Results for crystals that contain magnesium: formation energy, elastic constant C12 and elastic constant C44

Calculated values of formation energy, elastic constant C12 and elastic constant C44 for 11 crystals that contain magnesium are given below. All runs used MACE-MPA-0 in MACE 0.3.16.

| crystal | structure | formation energy (eV/atom) | C12 (GPa) | C44 (GPa) |
|---|---|---|---|---|
| MgGeN2 | I-42d | -0.616 | 106 | 134.5 |
| MgGeS3 | R-3 | -0.592 | 68 | 18.4 |
| MgSiAs2 | R-3m | -0.138 | 48 | 42.9 |
| MgCu2Si | P6_3/mmc | -0.041 | 76 | 0.4 |
| MgCuSeS | P3m1 | -0.700 | 51 | 7.2 |
| Mg2MnIn | Heusler | 0.150 | 41 | 30.4 |
| MgTiO3 | R-3 | -3.116 | 130 | 72.8 |
| MgZnO2 | P-6m2 | -2.147 | 139 | 82.3 |
| Mg2Zn2CdO5 | R3m | -1.933 | 78 | 29.8 |
| MgRh2O4 | spinel | -1.396 | 140 | 47.8 |
| MgSc2O4 | R3m | -3.339 | 138 | 60.5 |

In most cases, a crystal with a higher elastic constant C12 showed a lower formation energy. MgRh2O4 and MgTiO3 were one exception. Although MgRh2O4 had the higher elastic constant C12 (140 GPa, against 130 GPa for MgTiO3), its formation energy of -1.396 eV/atom was higher than the -3.116 eV/atom of MgTiO3. The formation energy of MgRh2O4 (-1.396 eV/atom) differed clearly from that of MgSc2O4 (-3.339 eV/atom), even though their elastic constant C12 was nearly equal (140 GPa and 138 GPa). The formation energy ranged from -3.339 eV/atom for MgSc2O4 up to 0.150 eV/atom for Mg2MnIn. The mean formation energy was -2.386 eV/atom among the 5 crystals that contain oxygen and -0.323 eV/atom among the rest.